The table lists maximum zone-centre phonon frequency without LO shift, volume per atom and minimum direct gap for 10 crystals of space group Pmm2, calculated with PBE in Quantum ESPRESSO.

| crystal | max. phonon at Γ, no LO shift (cm⁻¹) | volume per atom (Å³) | minimum direct gap (eV) |
|---|---|---|---|
| SnPbTe2 | 77.7 | 34.397 | 0.211 |
| Cd4PTe2Br | 307.2 | 34.062 | 0.302 |
| Al3InSb4 | 316.1 | 31.541 | 0.736 |
| Mg2Zn2Te3Se | 276.7 | 30.175 | 1.282 |
| MgZn2HgSe4 | 293.0 | 26.002 | 0.647 |
| Al2InP3 | 434.4 | 22.560 | 1.599 |
| Al3BAs2P2 | 591.8 | 19.674 | 0.704 |
| CaTi2PbO6 | 762.0 | 13.587 | 2.951 |
| Sc3GaN4 | 642.5 | 13.003 | 1.310 |
| BC2N | 1215.9 | 5.922 | 1.901 |

In most pairs of crystals, the one with the larger minimum direct gap has the smaller volume per atom. A departure from this pattern is seen for Al3InSb4 and MgZn2HgSe4. Their minimum direct gaps are 0.736 eV and 0.647 eV, so Al3InSb4 has the larger minimum direct gap, but the volumes per atom are 31.541 Å³ and 26.002 Å³, so the volume per atom of Al3InSb4 is larger.

With PBE, calculated volumes tend to be slightly larger than measured, which makes the densities slightly too low.